**Calculated maximum zone-centre phonon frequency without LO shift and lattice parameter c of crystals of space group Fmm2 that contain chlorine**

Using UPET with PET-OMat-S, I calculated the maximum zone-centre phonon frequency without LO shift and lattice parameter c of 6 crystals of space group Fmm2 that contain chlorine, and these are the values.

\begin{tabular}{lrr}
\hline
crystal & max. phonon at Γ, no LO shift (cm⁻¹) & c (Å) \\
\hline
Na3VAs2Cl2 & 399.25 & 12.11 \\
Na3VSb2Cl2 & 321.08 & 11.31 \\
Cu2SiP2Cl2 & 550.55 & 13.41 \\
Cu2GeP2Cl2 & 427.93 & 12.45 \\
Na3VP2Cl2 & 494.00 & 12.02 \\
Cu2SnP2Cl2 & 432.66 & 12.99 \\
\hline
\end{tabular}

The lattice parameter c ranges from 11.31 Å for Na3VSb2Cl2 to 13.41 Å for Cu2SiP2Cl2. In general, where the maximum zone-centre phonon frequency without LO shift is higher, the lattice parameter c tends to be larger too. This does not hold for Na3VP2Cl2 and Cu2GeP2Cl2. With 494.00 cm⁻¹ against 427.93 cm⁻¹, Na3VP2Cl2 has the higher maximum zone-centre phonon frequency without LO shift, yet its lattice parameter c is smaller: 12.02 Å against 12.45 Å. In the series Cu2SiP2Cl2 13.41 Å, Cu2GeP2Cl2 12.45 Å, Cu2SnP2Cl2 12.99 Å, where one element moves down a group, the lattice parameter c does not change in one direction. Averaged over the 3 crystals that contain vanadium, the lattice parameter c is 11.81 Å, against 12.95 Å for the rest.